## Elastic constant C11, Fermi velocity, shear modulus and elastic constant C12 for a set of crystals that contain cobalt

For 14 crystals that contain cobalt we calculated the elastic constant C11, Fermi velocity, shear modulus and elastic constant C12 with r2SCAN, using the unnamed code, and collected the results in the table below.

| crystal | C11 (GPa) | mean Fermi velocity (×10⁵ m/s) | shear modulus (GPa) | C12 (GPa) |
|---|---|---|---|---|
| CoGe (CsCl type) | 265.3 | 8.0 | 37.9 | 128 |
| MnCoRhGe (F-43m) | 265.3 | 6.6 | 80.6 | 162 |
| FeCo2Pb (Heusler) | 216.2 | 9.5 | 58.3 | 132 |
| Al2CoCu (Heusler) | 210.6 | 5.6 | 75.2 | 143 |
| Sc2AlCo (P4/mmm) | 139.1 | 4.2 | 48.9 | 55 |
| AlGaCo2 (Heusler) | 293.4 | 2.9 | 108.8 | 156 |
| Co2P (antifluorite) | 472.0 | 5.7 | 121.6 | 129 |
| Al2CoAg (Heusler) | 177.0 | 5.4 | 48.5 | 136 |
| AlCo2W (P4/mmm) | 487.6 | 4.7 | 154.3 | 118 |
| Al2CoNi (Heusler) | 278.3 | 8.8 | 113.5 | 121 |
| CoPtSi (half-Heusler) | 385.7 | 6.7 | 83.8 | 138 |
| MnCo2Si (Heusler) | 355.4 | 5.7 | 129.8 | 178 |
| MnCo2Sb (Heusler) | 261.8 | 8.2 | 88.4 | 140 |
| CoPt3 (Cu3Au type) | 341.1 | 4.1 | 98.0 | 195 |

The Fermi velocity ranges from 2.9 ×10⁵ m/s for AlGaCo2 to 9.5 ×10⁵ m/s for FeCo2Pb. In this table the elastic constant C12 and the Fermi velocity show no clear relation.